The table lists the mean nearest-neighbour distance and surface energy of 15 films with (100) faces that contain sulfur. We calculate all values with PET-MAD-S 1.6 in UPET.

| crystal | crystal structure | film | mean nearest-neighbour distance (Å) | surface energy (J/m²) |
|---|---|---|---|---|
| Li3PS4(100) | I-42m | 11.1 Å | 2.158 | 0.53 |
| CdAg2SiS4(100) | I-42m | 11.0 Å | 2.250 | 0.70 |
| CuAsS(100) | Pnma | 11.3 Å | 2.252 | 0.43 |
| CoSbS(100) | Pmn2_1 | 9.0 Å | 2.255 | 1.13 |
| Ag2GeS3(100) | Cmc2_1 | 5.8 Å | 2.288 | 0.20 |
| Zn2CdSeS2(100) | I-4m2 | 5.9 Å | 2.354 | 0.50 |
| TiAg4S4(100) | I-42m | 5.9 Å | 2.357 | 0.42 |
| In2CuPS2(100) | I-4m2 | 4.0 Å | 2.374 | 0.48 |
| TaNb3S8(100) | Cmmm | 4.2 Å | 2.385 | 0.82 |
| KCuS2(100) | Cmcm | 8.1 Å | 2.428 | 0.23 |
| Ag2S(100) | P4_32_12 | 4.5 Å | 2.490 | 0.40 |
| Cd5SeS4(100) | Imm2 | 6.2 Å | 2.496 | 0.47 |
| SnPb4SeS4(100) | I4mm | 6.4 Å | 2.657 | 0.50 |
| Ba2ZrS4(100) | I4/mmm | 7.4 Å | 2.676 | 0.58 |
| Pb3SeS2(100) | C2/m | 6.4 Å | 2.713 | 0.53 |

In this set, the mean nearest-neighbour distance does not follow the surface energy in any evident way. The table spans surface energy values between 0.20 J/m², for Ag2GeS3(100), and 1.13 J/m², for CoSbS(100).